Calculations with MACE-MPA-0 in MACE 0.3.16 supply the change in volume per atom and distance to the site's neighbours of the 12 point defects in crystals that contain aluminium gathered in the following table.

<table>
<tr><th>crystal</th><th>crystal structure</th><th>defect</th><th>change in volume (%)</th><th>mean distance to neighbours (Å)</th></tr>
<tr><td>TaNbAl10</td><td>P312</td><td>10% Sn</td><td>5.32</td><td>2.916</td></tr>
<tr><td>TiAl</td><td>P4/mmm</td><td>25% Zr</td><td>5.09</td><td>2.885</td></tr>
<tr><td>Al4As3P</td><td>Amm2</td><td>Hg-doped, cell of 64 atoms</td><td>1.01</td><td>2.629</td></tr>
<tr><td>AlIn5N6</td><td>R3</td><td>16.7% O</td><td>0.93</td><td>2.218</td></tr>
<tr><td>Ti2AlC</td><td>P6_3/mmc</td><td>12.5% Sn</td><td>0.89</td><td>2.990</td></tr>
<tr><td>AlGaPN</td><td>P3m1</td><td>25% O, +0.8% biaxial strain in the (0001) plane</td><td>0.36</td><td>2.114</td></tr>
<tr><td>NbAlCo2</td><td>Heusler</td><td>Ge-doped, cell of 32 atoms</td><td>-0.06</td><td>2.567</td></tr>
<tr><td>AlGa7P6N2</td><td>R3m</td><td>4.76% Zn</td><td>-0.16</td><td>2.002</td></tr>
<tr><td>Al4Ga2As3P3</td><td>P3m1</td><td>Ge-doped, cell of 48 atoms</td><td>-0.18</td><td>2.431</td></tr>
<tr><td>Ba10Al10InBi</td><td>Pmm2</td><td>5% Y</td><td>-0.80</td><td>3.944</td></tr>
<tr><td>ZrAl</td><td>WC type</td><td>W-doped, cell of 36 atoms</td><td>-1.44</td><td>2.952</td></tr>
<tr><td>Al2Fe3Mo3C2</td><td>P-4m2</td><td>8.33% Cr</td><td>-2.18</td><td>1.869</td></tr>
</table>

In this table the distance to the site's neighbours and the change in volume per atom show no clear relation. For TaNbAl10 with 10% Sn and W-doped ZrAl, the distance to the site's neighbours is close (2.916 Å and 2.952 Å), whereas the change in volume per atom is not (5.32 % and -1.44 %).